Crystals that contain gallium compared by density, Debye temperature, bulk modulus and Poisson's ratio

Each row of the table belongs to one of 9 crystals that contain gallium and shows its density, Debye temperature, bulk modulus and Poisson's ratio, as SevenNet 0.13.0 calculates them with SevenNet-0.

| crystal | structure | density (g/cm³) | elastic Debye temperature (K) | bulk modulus (GPa) | Poisson's ratio |
|---|---|---|---|---|---|
| Al2Ga3Sb4As | Cm | 4.778 | 212 | 46 | 0.3272 |
| Al2Ga5Sb4P3 | R3m | 4.534 | 219 | 47 | 0.3379 |
| GaIn3Sb4 | Pm-3m | 6.694 | 180 | 48 | 0.3339 |
| Al2Ga4Sb3P3 | P-4m2 | 4.406 | 249 | 57 | 0.3379 |
| Al4GaB3Sb8 | Cm | 4.955 | 215 | 57 | 0.3627 |
| Ti3Al2Ga | C2/m | 4.622 | 318 | 116 | 0.3950 |
| Mg2GaIn3O8 | R-3m | 5.514 | 445 | 135 | 0.3258 |
| Ga2In2SiO8 | C2/m | 5.368 | 472 | 153 | 0.3320 |
| Al2GaInSiO8 | Cm | 4.682 | 580 | 155 | 0.3047 |

The lowest bulk modulus belongs to Al2Ga3Sb4As (46 GPa), the highest bulk modulus to Al2GaInSiO8 (155 GPa). When we move to crystals whose bulk modulus is higher, the Debye temperature mostly becomes higher too. GaIn3Sb4 runs against this tendency: its bulk modulus is higher than that of Al2Ga3Sb4As (48 GPa against 46 GPa), yet its Debye temperature is lower (180 K against 212 K). On average, the bulk modulus is 51 GPa for the 5 crystals that contain antimony and 140 GPa for the rest.